The table below lists the net spin moments per atom of 11 crystals that contain lithium, calculated with PBE+U in VASP. Unlike the other columns, the mean atomic mass is taken from the formula rather than from the calculations.

| crystal | structure | net moment per atom (μB) | mean atomic mass (u) |
|---|---|---|---|
| Li4VCrO6 | C2/c | 0.250 | 18.89 |
| LiYVO4 | P4/nmm | 0.000 | 30.11 |
| LiCr2PbF9 | C2/c | 0.000 | 37.62 |
| Na3Li3MnO4 | P6_3mc | 0.455 | 18.97 |
| LiCoMoO4 | P4_122 | 0.286 | 32.26 |
| LiV8O13 | P1 | 0.682 | 28.29 |
| LiEuSb | Pnma | 2.333 | 93.55 |
| CaLi2VF8 | I-4 | 0.083 | 21.41 |
| NaLi4VO4 | Pmmn | 0.200 | 16.57 |
| Li3CrFe4O8 | C2/m | 0.062 | 26.51 |
| Li2Co2O3 | P4_32_12 | 0.000 | 25.68 |

When mean atomic mass is compared with net spin moment per atom, no clear pattern is found for these crystals. Not all of these crystals are necessarily accessible in practice. Such calculations cannot show this, and some of the structures are hypothetical.